Density, volume per atom and formation energy of crystals of space group P-4m2 that contain oxygen

Calculations with SevenNet-0+D3(BJ) in SevenNet were carried out for 11 crystals of space group P-4m2 that contain oxygen. The table lists the resulting density, volume per atom and formation energy. No calculation was needed for the mean atomic mass, which followed from the formula.

| crystal | mean atomic mass (u) | density (g/cm³) | volume per atom (Å³) | formation energy (eV/atom) |
|---|---|---|---|---|
| Zr3HfO8 | 48.3 | 7.072 | 11.352 | -3.46 |
| Zr3TiO8 | 37.5 | 5.643 | 11.024 | -3.27 |
| LuNbO4 | 55.3 | 8.398 | 10.937 | -3.05 |
| ScNbO4 | 33.6 | 5.337 | 10.467 | -2.97 |
| YNbO4 | 41.0 | 5.973 | 11.389 | -2.97 |
| Zr3SiO8 | 35.8 | 5.518 | 10.776 | -2.96 |
| Zr3GeO8 | 39.5 | 5.889 | 11.146 | -2.86 |
| NbAlO4 | 30.6 | 5.186 | 9.813 | -2.60 |
| Rb4Al3GaO8 | 38.8 | 3.816 | 16.876 | -2.42 |
| Rb4AlGa3O8 | 44.1 | 4.085 | 17.937 | -2.02 |
| Ba2Sr4SnPbO2 | 98.3 | 5.593 | 29.183 | -1.56 |

Ba2Sr4SnPbO2 came out with the highest formation energy, -1.56 eV/atom. At the other end, Zr3HfO8 gave -3.46 eV/atom. Crystals with a higher formation energy generally had a lower density. Against the tendency, Ba2Sr4SnPbO2 shows a higher formation energy than NbAlO4 (-1.56 eV/atom vs. -2.60 eV/atom), while its density is higher (5.593 g/cm³ vs. 5.186 g/cm³). Another departure from the tendency was recorded for Zr3GeO8 against ScNbO4. Although Zr3GeO8 had the higher formation energy of the two (-2.86 eV/atom versus -2.97 eV/atom), its density was higher than that of ScNbO4 (5.889 g/cm³ versus 5.337 g/cm³). The mean formation energy was -3.14 eV/atom among the 4 crystals that contain zirconium and -2.51 eV/atom among the rest.